**Calculated outward shift of the neighbours, defect formation energy and maximum shift of a host atom of point defects in crystals that contain arsenic**

We calculate the outward shift of the neighbours, defect formation energy and maximum shift of a host atom of 10 point defects in crystals that contain arsenic with MACE-MPA-0 in MACE 0.3.16, and the following table reports the results.

\begin{tabular}{lrrrrr}
\hline
crystal & crystal structure & defect & mean outward shift of neighbours (Å) & defect formation energy (eV) & max. shift of a host atom (Å) \\
\hline
Ti2AlPt2As & Pmn2\_1 & As-on-Al antisite, cell of 24 atoms & 0.007 & 0.2 & 0.08 \\
GaInAsN & R3m & Ga-on-As antisite, cell of 28 atoms & -0.006 & 1.3 & 0.08 \\
In2AsP & R3m & As-on-In antisite (next to 1 As and 3 P), cell of 28 atoms & -0.034 & 1.5 & 0.10 \\
AlGa2In2As5 & R3m & As-on-Ga antisite (site 2 of 2), cell of 40 atoms & 0.072 & 1.6 & 0.08 \\
EuAgAs & P6\_3/mmc & As vacancy, cell of 23 atoms & -0.841 & 2.4 & 0.84 \\
Ga7InAs8 & Cm & Ga vacancy (site 3 of 7), cell of 31 atoms & -0.237 & 2.5 & 0.32 \\
CaIn2As2 & P6\_3/mmc & In-on-Ca antisite, cell of 30 atoms & -0.006 & 2.6 & 0.03 \\
Ga4AsP3 & Amm2 & P vacancy (site 2 of 2), cell of 31 atoms & -0.346 & 2.8 & 0.51 \\
GaAlAs2 & R3m & As vacancy (next to 3 Al and 1 Ga), cell of 63 atoms & -0.414 & 3.1 & 0.54 \\
BAs & zinc blende & As vacancy, cell of 31 atoms & 0.379 & 3.5 & 0.38 \\
\hline
\end{tabular}

The maximum shift of a host atom spans a range from 0.03 Å for the In-on-Ca antisite in CaIn2As2 to 0.84 Å for the As vacancy in EuAgAs. A larger maximum shift of a host atom tends to go with a smaller outward shift of the neighbours in this table. One exception concerns the As vacancy in BAs and the Ga-on-As antisite in GaInAsN: the As vacancy in BAs has the larger maximum shift of a host atom, 0.38 Å compared with 0.08 Å, but its outward shift of the neighbours, 0.379 Å, is larger than the -0.006 Å of the Ga-on-As antisite in GaInAsN. The tendency fails again for the As-on-Ga antisite in AlGa2In2As5 and the In-on-Ca antisite in CaIn2As2. The As-on-Ga antisite in AlGa2In2As5 has the larger maximum shift of a host atom, 0.08 Å against 0.03 Å, while its outward shift of the neighbours of 0.072 Å remains larger than the -0.006 Å we find for the In-on-Ca antisite in CaIn2As2. Averaged over the 5 crystals that contain indium, the maximum shift of a host atom is 0.12 Å. For the rest of the table it is 0.47 Å. All defects here carry no charge. Their energies assume that atoms are exchanged with the pure elements.